Values of effective hole mass, formation energy and volume per atom for crystals that contain tin

The table below lists the effective hole mass, formation energy and volume per atom of 8 crystals that contain tin, calculated with r2SCAN in GPAW 26.7.0.

<table>
<tr><th>crystal</th><th>hole mass (mₑ)</th><th>formation energy (eV/atom)</th><th>volume per atom (Å³)</th></tr>
<tr><td>Hf2TiSnO8 (I-42m)</td><td>1.897</td><td>-3.089</td><td>10.9</td></tr>
<tr><td>TiSnPb2O6 (Fm-3m)</td><td>0.563</td><td>-2.029</td><td>12.8</td></tr>
<tr><td>TiSnPb2O6 (P4/mmm)</td><td>0.508</td><td>-2.021</td><td>12.9</td></tr>
<tr><td>Cs2SnPbCl6 (Fm-3m)</td><td>0.152</td><td>-1.702</td><td>35.3</td></tr>
<tr><td>CsSnBr3 (cubic perovskite)</td><td>0.062</td><td>-1.480</td><td>39.8</td></tr>
<tr><td>CsSnIBr2 (P4/mmm)</td><td>0.054</td><td>-1.371</td><td>42.8</td></tr>
<tr><td>Zr3TiPd4Sn4 (P-43m)</td><td>0.618</td><td>-0.807</td><td>21.0</td></tr>
<tr><td>CsKSn2P2 (P3m1)</td><td>0.467</td><td>-0.438</td><td>31.6</td></tr>
</table>

At 42.8 Å³, CsSnIBr2 has the largest volume per atom in the table, and Hf2TiSnO8, at 10.9 Å³, has the smallest. Across the table, the effective hole mass is usually smaller where the volume per atom is larger.

The tendency does not hold for Zr3TiPd4Sn4 and TiSnPb2O6 (Fm-3m): Zr3TiPd4Sn4 has the larger volume per atom of the two, 21.0 Å³ against 12.8 Å³, but its effective hole mass, 0.618 mₑ, is larger than that of TiSnPb2O6 (Fm-3m), 0.563 mₑ. Taken as a group, the 4 crystals that contain titanium average 14.4 Å³ in volume per atom. The others average 37.4 Å³.